### Gap between filled and empty levels, distance to the site's neighbours and change in volume per atom of tellurium-doped crystals that contain sulfur

Listed below are 10 tellurium-doped crystals that contain sulfur together with their gap between filled and empty levels, distance to the site's neighbours and change in volume per atom. All values were obtained from PBE calculations performed in VASP.

| crystal | crystal structure | defect | gap between filled and empty levels (eV) | mean distance to neighbours (Å) | change in volume (%) |
|---|---|---|---|---|---|
| AgBiS | Pnma | Te-doped, cell of 24 atoms | 0.000 | 2.81 | 2.52 |
| Hf2Si2SeS | P4mm | Te-doped, cell of 24 atoms | 0.000 | 2.94 | 18.26 |
| Mg2SnPb3S6 | P3m1 | Te-doped, cell of 36 atoms | 0.114 | 3.12 | 1.78 |
| Cd3SeS2 | C2 | Te-doped, cell of 24 atoms | 0.121 | 3.19 | 2.34 |
| Sn2SeS3 | Imm2 | Te-doped, cell of 24 atoms | 0.255 | 2.91 | 1.78 |
| Cd4Se3S | P-43m | Te-doped, cell of 32 atoms | 0.544 | 2.83 | 2.04 |
| MgZn4Se4S | R3m | Te-doped, cell of 30 atoms | 1.179 | 2.68 | 1.65 |
| LaCuSO | P4/nmm | Te-doped, cell of 32 atoms | 1.615 | 2.68 | 2.77 |
| ZnS | P6_3mc | Te-doped, cell of 48 atoms | 1.649 | 2.59 | 1.71 |
| Mg2SeS | P-4m2 | Te-doped, cell of 32 atoms | 2.420 | 2.74 | 1.58 |

A larger gap between filled and empty levels goes, for most of the crystals, with a smaller distance to the site's neighbours. Te-doped Cd3SeS2 and Te-doped AgBiS run against the tendency: with a gap between filled and empty levels of 0.121 eV against 0.000 eV, Te-doped Cd3SeS2 has the larger gap between filled and empty levels, whereas its distance to the site's neighbours, 3.19 Å against 2.81 Å, is larger.